# Results for crystals that contain carbon: estimated Vickers hardness and mean nearest-neighbour distance

This table holds calculated estimated Vickers hardness and mean nearest-neighbour distance for 15 crystals that contain carbon. The calculations were done in VASP 6.6.1 at the r2SCAN level.

```
crystal            estimated Vickers hardness (GPa)  mean nearest-neighbour distance (Å)
SnC (zinc blende)                             14.09                                2.187
Si6Ge5C (P31m)                                11.16                                2.187
Si7C (I-42m)                                  12.85                                2.096
Ge5C3 (P-43m)                                 16.23                                2.086
Si3C (P-4m2)                                  14.53                                2.061
Si3C (P3m1)                                   11.31                                2.026
Si3GeC2 (Cmc2_1)                              19.60                                1.990
GeC (zinc blende)                             24.34                                1.979
SiGe3C4 (P-43m)                               25.43                                1.931
Si2SnC3 (P6_3mc)                              21.71                                1.916
Si3GeC4 (P-43m)                               28.84                                1.902
Si2GeC3 (P6_3mc)                              28.37                                1.897
SiC (zinc blende)                             30.87                                1.886
SiC (I2_12_12_1)                              20.99                                1.802
SiC3 (P-4m2)                                  42.04                                1.693
```

The estimated Vickers hardness ranges from 11.16 GPa for Si6Ge5C to 42.04 GPa for SiC3. On the whole, a larger mean nearest-neighbour distance goes together with a lower estimated Vickers hardness in this table. The tendency does not hold for SiGe3C4 and SiC (I2_12_12_1). With 1.931 Å against 1.802 Å, SiGe3C4 has the larger mean nearest-neighbour distance, but with 25.43 GPa against 20.99 GPa, its estimated Vickers hardness is higher. The series SiC (zinc blende) 30.87 GPa, GeC 24.34 GPa, SnC 14.09 GPa replaces one element by the next heavier member of its group each time. The estimated Vickers hardness drops with every replacement.